### Table of mean nearest-neighbour distance, surface energy, maximum atomic spin moment and band gap for films with (11-20) faces

I ran PBE calculations in the unnamed plane-wave code for 8 films with (11-20) faces, and the table collects the resulting mean nearest-neighbour distance, surface energy, maximum atomic spin moment and band gap.

| crystal | crystal structure | film | mean nearest-neighbour distance (Å) | surface energy (J/m²) | max. spin moment of an atom (μB) | band gap (eV) |
|---|---|---|---|---|---|---|
| Ni3Ir(11-20) | R-3m | 7.8 Å | 2.44 | 2.28 | 0.806 | 0.0 |
| Fe5Ni(11-20) | R-3m | 3.9 Å | 2.34 | 1.27 | 2.873 | 0.0 |
| FeCoNi(11-20) | P3m1 | 6.3 Å | 2.40 | 2.27 | 2.942 | 0.0 |
| FeNi4Pt2(11-20) | R-3m | 5.3 Å | 2.45 | 1.95 | 3.134 | 0.0 |
| TiMnSbAs(11-20) | P3m1 | 5.6 Å | 2.54 | 1.16 | 3.408 | 0.0 |
| MnZn4Se5(11-20) | R3m | 6.1 Å | 2.44 | 0.35 | 4.182 | 0.6 |
| GdYSb2(11-20) | R-3m | 4.4 Å | 2.98 | 0.85 | 6.943 | 0.5 |
| CaEu(11-20) | WC type | 9.7 Å | 3.86 | 0.51 | 7.114 | 0.0 |

Crystals with a higher surface energy tend to have a smaller maximum atomic spin moment, though this is a tendency rather than a strict rule. An example that does not fit is FeCoNi(11-20) against Fe5Ni(11-20): 2.27 J/m² against 1.27 J/m² in surface energy, but 2.942 μB against 2.873 μB in maximum atomic spin moment, so the maximum atomic spin moment of FeCoNi(11-20) is larger. The 4 crystals that contain nickel have a mean surface energy of 1.94 J/m², while the rest average 0.72 J/m². At the top end of the surface energy column sits Ni3Ir(11-20) with 2.28 J/m². At the bottom end sits MnZn4Se5(11-20) with 0.35 J/m².